**Calculated values of mean nearest-neighbour distance, maximum zone-centre phonon frequency without LO shift and minimum optical phonon frequency for crystals that contain silver**

Listed below are the mean nearest-neighbour distance, maximum zone-centre phonon frequency without LO shift and minimum optical phonon frequency of 7 crystals that contain silver, each computed at the PBE+D4 level with CP2K.

```
crystal     structure  mean nearest-neighbour distance (Å)  max. phonon at Γ, no LO shift (cm⁻¹)  min. optical phonon at Γ (cm⁻¹)
InAgO2           R-3m                                 2.12                                590.09                               74
Rb3K3Ag2O2       P4mm                                 2.94                                278.45                               33
AgSe3          P4/mmm                                 2.62                                211.10                               24
InAgSe2         I-42d                                 2.63                                205.96                               17
AlAgSe2         I-42d                                 2.46                                360.08                               16
CuAgCl2         P-4m2                                 2.39                                234.99                              -83
CaAg2H2Cl2     P4/mmm                                 2.33                               1658.35                             -827
```

On the whole, the maximum zone-centre phonon frequency without LO shift and the mean nearest-neighbour distance moved in opposite directions: crystals whose maximum zone-centre phonon frequency without LO shift was higher mostly had a smaller mean nearest-neighbour distance. For Rb3K3Ag2O2 and AgSe3, the relation was reversed: Rb3K3Ag2O2 had the higher maximum zone-centre phonon frequency without LO shift (278.45 cm⁻¹, compared with 211.10 cm⁻¹), yet its mean nearest-neighbour distance (2.94 Å) was larger than that of AgSe3 (2.62 Å). Among these crystals, the mean nearest-neighbour distance reached its maximum of 2.94 Å for Rb3K3Ag2O2 and its minimum of 2.12 Å for InAgO2. Negative values in the table denote imaginary phonon frequencies, which indicated that the structure was not stable in this form.